Films with (11-20) faces, calculated ionisation energy and band gap

This page collects calculated ionisation energy and band gap for 16 films with (11-20) faces. The calculations were carried out in GPAW 26.7.0 at the PBE0@PBE level. Prior to these calculations, the structures were relaxed with PBE.

```
crystal             crystal structure                     film  ionisation energy (eV)  band gap (eV)
CsLaNF(11-20)                     R3m                    5.8 Å                   2.899          2.095
SnPbTeSe(11-20)                   R3m                    8.9 Å                   5.254          1.901
GaAlSb2(11-20)                    R3m                    8.8 Å                   5.319          1.877
GeTe(11-20)                         –  13 Å, Ge at the surface                   5.320          1.621
AgBiS2(11-20)                    R-3m                    8.1 Å                   5.678          2.353
Al5Ga5As6P4(11-20)                  –   10 Å, P at the surface                   6.018          2.102
MgPbSeS(11-20)                    R3m                    8.1 Å                   6.069          3.325
Mg2PBr(11-20)                     R3m                    4.2 Å                   6.214          3.254
CdPbSeS(11-20)                    R3m                    8.5 Å                   6.237          3.184
AlGa2As2P(11-20)                 P3m1                    4.0 Å                   6.258          3.228
Al2SbP(11-20)                     R3m                    4.1 Å                   6.296          3.219
GaAlP2(11-20)                    P3m1                    5.8 Å                   6.543          2.531
ZnSiN2(11-20)                     R3m                    9.3 Å                   6.799          3.187
AlP(11-20)                   wurtzite                    3.9 Å                   6.852          3.723
ZnCdSe2(11-20)                   P3m1                    4.2 Å                   7.056          3.958
MgZnO2(11-20)                    P3m1                    9.9 Å                   7.658          4.507
```

The ionisation energy of MgZnO2(11-20), 7.658 eV, is the highest value in the table. At the other end, 2.899 eV is obtained for CsLaNF(11-20). Crystals with a higher ionisation energy tend to have a larger band gap as well. GaAlP2(11-20) and MgPbSeS(11-20) go against this. Although the ionisation energy of GaAlP2(11-20) (6.543 eV) is higher than that of MgPbSeS(11-20) (6.069 eV), a smaller band gap is obtained for GaAlP2(11-20): 2.531 eV against 3.325 eV. The 3 crystals that contain zinc have a mean ionisation energy of 7.171 eV, the others one of 5.766 eV. Al5Ga5As6P4(11-20) and MgPbSeS(11-20) are almost alike in ionisation energy (6.018 eV, 6.069 eV) but clearly apart in band gap (2.102 eV, 3.325 eV).